### Crystals of three elements: formation energy, density and volume per atom

The table lists the formation energy, density and volume per atom of 8 crystals of three elements. All values were calculated with LDA in GPAW.

\begin{tabular}{lrrrr}
\hline
crystal & structure & formation energy (eV/atom) & density (g/cm³) & volume per atom (Å³) \\
\hline
MgCoO2 & Pmmm & -1.8944 & 5.437 & 8.8 \\
K2WCl6 & Fm-3m & -1.5550 & 3.840 & 22.8 \\
SrCuP & P6\_3/mmc & -0.8887 & 5.157 & 19.5 \\
Zn2BeSe3 & I-4m2 & -0.7001 & 5.276 & 19.8 \\
HfVSi2 & Pmn2\_1 & -0.6480 & 8.184 & 14.5 \\
CuHgO2 & P3m1 & -0.4409 & 9.331 & 13.2 \\
LuCu4Pt & F-43m & -0.4191 & 13.035 & 13.3 \\
NbVGa6 & C2/m & -0.3013 & 8.032 & 14.5 \\
\hline
\end{tabular}

Where the density is higher, the volume per atom is mostly smaller. Compare HfVSi2 with MgCoO2. The density of HfVSi2 is higher, at 8.184 g/cm³ versus 5.437 g/cm³. Its volume per atom, at 14.5 Å³ versus 8.8 Å³, is larger all the same. HfVSi2 is the denser of the two, even with the larger volume per atom. On average its atoms weigh 71.4 u, while those of MgCoO2 weigh 28.8 u. As density is mean atomic mass divided by volume per atom, the mass difference decides it. The volume per atom is largest for K2WCl6, with 22.8 Å³. It is smallest for MgCoO2, with 8.8 Å³.